What follows is a table of 10 films that contain tin together with their surface energy and band gap, each value calculated with PBE in Quantum ESPRESSO.

| crystal | crystal structure | film | surface energy (J/m²) | band gap (eV) |
|---|---|---|---|---|
| IrSnO4(100) | Cmmm | 13.3 Å | 1.383 | 0.000 |
| SnSiO4(100) | Pmn2_1 | 7.5 Å | 1.336 | 0.479 |
| AuPdSn2(11-20) | P-3m1 | 6.3 Å | 0.750 | 0.000 |
| SiSn(100) | I-4m2 | 10.7 Å | 0.547 | 0.000 |
| SnPbTeS(010) | Cm | 6.6 Å | 0.338 | 0.473 |
| CdSn2Te2Se(010) | P2_1/m | 6.6 Å | 0.289 | 0.481 |
| Ge3Sn4(001) | C2/m | 18.5 Å | 0.288 | 0.000 |
| SnBi(100) | I-4m2 | 18.6 Å | 0.235 | 0.000 |
| SnS(010) | Pnma | 4.0 Å | 0.227 | 1.264 |
| MgSnS2(110) | P4/mmm | 8.4 Å | 0.191 | 0.000 |

Sorting the table by band gap does not bring the surface energy into any recognisable order. Of the crystals in the table, IrSnO4(100) has the highest surface energy, at 1.383 J/m², and MgSnS2(110) the lowest surface energy, at 0.191 J/m². A similar band gap, 0.479 eV for SnSiO4(100) and 0.481 eV for CdSn2Te2Se(010), does not lead to a similar surface energy here: the values are 1.336 J/m² and 0.289 J/m². Averaged over the 3 crystals that contain sulfur, the surface energy is 0.252 J/m². For the rest of the table the mean is 0.690 J/m².